## Comparing maximum gap near the Fermi level and maximum atomic spin moment across point defects in crystals that contain oxygen

Below are 12 point defects in crystals that contain oxygen. Their maximum gap near the Fermi level and maximum atomic spin moment come from calculations with r2SCAN in VASP 6.6.1. Before these calculations, the structures had been relaxed with a different method, PBE.

```
crystal,crystal structure,defect,max. gap near the Fermi level (eV),max. spin moment of an atom (μB)
TiSiO4,I-4m2,"Ti interstitial, −1.5% biaxial strain in the (001) plane, cell of 25 atoms",3.07,1.609
HfO2,P2_1/c,"Hf vacancy, cell of 23 atoms",3.44,0.739
Al3GaO6,R3,"Ga vacancy, cell of 39 atoms",4.70,0.502
HfTi3O8,P2/m,12.5% F,2.49,0.467
MgZnO2,P3m1,"Zn vacancy (site 2 of 2), cell of 31 atoms",2.05,0.406
MgAlGaO4,Imma,"Ga vacancy, cell of 27 atoms",3.61,0.389
LiIO3,P6_3,"I vacancy, cell of 29 atoms",1.84,0.372
Li8S3O,Pm-3m,"As-doped, cell of 48 atoms",2.61,0.317
BiSbO4,C2/c,16.7% Pb,2.25,0.246
Li3PO4,Pmn2_1,"Si-doped, cell of 32 atoms",6.25,0.216
LaLuTa2O8,C2,"Hf-doped, cell of 24 atoms",4.34,0.204
AlGaO3,C2/m,25% Pb,1.58,0.191
```

Of all the crystals, the Ti interstitial in TiSiO4 has the largest maximum atomic spin moment (1.609 μB). AlGaO3 with 25% Pb has the smallest maximum atomic spin moment (0.191 μB). For these crystals, the maximum atomic spin moment does not follow the maximum gap near the Fermi level in any clear way.